# Volume per atom and density of crystals that contain boron

For 17 crystals that contain boron, the volume per atom and density were calculated with PBE in VASP, and the results are collected below. The mean atomic mass needs no calculation of the crystal, since it follows from the formula alone.

| crystal | structure | volume per atom (Å³) | mean atomic mass (u) | density (g/cm³) |
|---|---|---|---|---|
| B5C | P6/mmm | 6.92 | 11 | 2.6 |
| B3C | P6/mmm | 7.36 | 11 | 2.5 |
| MgB | CsCl type | 12.10 | 18 | 2.4 |
| BPO4 | I-4 | 11.02 | 18 | 2.7 |
| Al3BN2 | P4/mmm | 9.45 | 20 | 3.5 |
| Al3BN2 | Cmmm | 11.06 | 20 | 3.0 |
| BSi2N | P6/mmm | 13.67 | 20 | 2.5 |
| RuMoB4 | P-43m | 16.44 | 40 | 4.0 |
| Sr2B2C | P-3m1 | 18.46 | 42 | 3.8 |
| AlB3As4 | Amm2 | 16.37 | 45 | 4.6 |
| B3As4 | P-42m | 16.67 | 47 | 4.7 |
| BAs2 | P4/mmm | 20.16 | 54 | 4.4 |
| BSe2 | P4/nmm | 17.38 | 56 | 5.4 |
| BaErB4 | R3m | 17.00 | 58 | 5.7 |
| BaB | rock salt | 29.88 | 74 | 4.1 |
| Hf4B3 | P1 | 14.45 | 107 | 12.3 |
| PtReB | P4/nmm | 13.04 | 131 | 16.6 |

Crystals with a larger volume per atom tend to have a higher mean atomic mass as well. One exception is Sr2B2C, which has a larger volume per atom than PtReB (18.46 Å³ against 13.04 Å³) but a lower mean atomic mass (42 u against 131 u). The same departure appears when BAs2 is set against Hf4B3, since BAs2 has the larger volume per atom of the two (20.16 Å³ versus 14.45 Å³) while its mean atomic mass is lower, at 54 u as opposed to 107 u. The volume per atom ranges from 6.92 Å³ for B5C up to 29.88 Å³ for BaB.